# Calculated band gap and density of crystals that contain sulfur

This table holds calculated band gap and density for 8 crystals that contain sulfur. The calculations were done in VASP at the N12 level. The mean atomic mass is given by the formula of each crystal and was not computed.

\begin{tabular}{lrrrr}
\hline
crystal & structure & band gap (eV) & density (g/cm³) & mean atomic mass (u) \\
\hline
BeCu3S4 & P-43m & 0.00 & 4.2 & 41 \\
Cu2HgSbS4 & I-42m & 0.00 & 5.6 & 72 \\
CaS2 & Immm & 0.31 & 2.6 & 35 \\
LiCu2SbS4 & I-42m & 0.54 & 4.0 & 48 \\
SrS2 & Immm & 0.76 & 3.3 & 51 \\
AgGaS2 & I-42d & 1.45 & 4.8 & 60 \\
Ba2SO & Pmma & 1.48 & 5.3 & 81 \\
MgHgS2 & R-3m & 1.69 & 5.1 & 72 \\
\hline
\end{tabular}

On the whole, a higher mean atomic mass goes together with a higher density in this table. Compare SrS2 with BeCu3S4. The mean atomic mass of SrS2 is higher (51 u against 41 u), while its density is lower (3.3 g/cm³ against 4.2 g/cm³), contrary to the tendency. The volume per atom of SrS2 is 25.826 Å³, that of BeCu3S4 only 16.139 Å³. This difference accounts for the lower density of SrS2, despite its heavier atoms, because density is the mean atomic mass divided by the volume per atom. The density ranges from 2.6 g/cm³ for CaS2 to 5.6 g/cm³ for Cu2HgSbS4.